Below are the maximum atomic spin moment and mean nearest-neighbour distance of 7 crystals that contain cobalt. All values were calculated at the r2SCAN+rVV10 level with the unnamed plane-wave code.

<table>
<tr><th>crystal</th><th>max. spin moment of an atom (μB)</th><th>mean nearest-neighbour distance (Å)</th></tr>
<tr><td>CoCl2 (CdI2 type)</td><td>2.602</td><td>2.4280</td></tr>
<tr><td>Co3W (Cu3Au type)</td><td>0.475</td><td>2.5136</td></tr>
<tr><td>Al2CoO4 (spinel)</td><td>2.436</td><td>1.9161</td></tr>
<tr><td>La2ZrCoO6 (Fm-3m)</td><td>2.587</td><td>2.1546</td></tr>
<tr><td>ZnCoS2 (P-4m2)</td><td>2.269</td><td>2.3450</td></tr>
<tr><td>MnCo5Ni2 (I4/mmm)</td><td>3.439</td><td>2.4868</td></tr>
<tr><td>CsLiCoF4 (P4/mmm)</td><td>2.516</td><td>2.1478</td></tr>
</table>

The mean nearest-neighbour distance ranges from 1.9161 Å for Al2CoO4 to 2.5136 Å for Co3W. The mean nearest-neighbour distance and the maximum atomic spin moment vary largely independently of each other in these data.